Films with (100) faces that contain oxygen compared by surface energy, electron affinity and minimum direct gap

The table lists the surface energy, electron affinity and minimum direct gap of 6 films with (100) faces that contain oxygen. All values were calculated with PBE+D3(BJ) in CP2K.

| crystal | crystal structure | film | surface energy (J/m²) | electron affinity (eV) | minimum direct gap (eV) |
|---|---|---|---|---|---|
| GeSnO4(100) | P-42_1m | 9.2 Å | 1.22 | 6.65 | 1.30 |
| SnO2(100) | rutile | 4.8 Å | 1.37 | 6.57 | 1.67 |
| GeO2(100) | rutile | 4.4 Å | 1.10 | 6.41 | 2.38 |
| AlInO3(100) | C2/m | 12.8 Å | 0.68 | 4.41 | 2.43 |
| LaBiSe2O(100) | P4/nmm | 8.2 Å | 0.68 | 4.21 | 0.69 |
| Zn3SO2(100) | Imm2 | 5.2 Å | 0.88 | 4.03 | 1.97 |

Crystals with a higher surface energy tend to have a larger electron affinity. Compare Zn3SO2(100) with AlInO3(100). The surface energy of Zn3SO2(100) is higher, at 0.88 J/m² against 0.68 J/m². But its electron affinity is smaller, at 4.03 eV against 4.41 eV.